The following table contains the density of states near the Fermi level and basal-plane phonon-limited resistivity at 300 K of 10 crystals of two elements. These values were obtained by calculation with r2SCAN, run in the unnamed plane-wave code.

```
crystal  structure  DOS within 0.2 eV of the Fermi level (states/eV per atom)  basal-plane phonon-limited resistivity at 300 K (μΩ cm)
Cu2Pd       I4/mmm                                                       0.25                                                      2.3
CuPt          R-3m                                                       0.39                                                      2.9
ZnCu     NiAs type                                                       0.29                                                      4.1
AlB2        P6/mmm                                                       0.12                                                      4.2
Al3Ag       I4/mmm                                                       0.31                                                      5.8
VMo7        P4/mmm                                                       0.54                                                      6.3
IrW         P4/mmm                                                       0.40                                                      7.5
V3W         P4/mmm                                                       1.36                                                     17.6
LaSi2     I4_1/amd                                                       0.43                                                     20.3
Ti2Ge        P-62m                                                       0.56                                                     93.7
```

On the whole, where the basal-plane phonon-limited resistivity at 300 K was higher, the density of states near the Fermi level was higher too. Compared with CuPt, AlB2 had a higher basal-plane phonon-limited resistivity at 300 K, 4.2 μΩ cm against 2.9 μΩ cm, and yet a lower density of states near the Fermi level, 0.12 states/eV per atom against 0.39 states/eV per atom, contrary to the tendency. Of the crystals in the table, V3W had the highest density of states near the Fermi level, at 1.36 states/eV per atom, and AlB2 the lowest, at 0.12 states/eV per atom.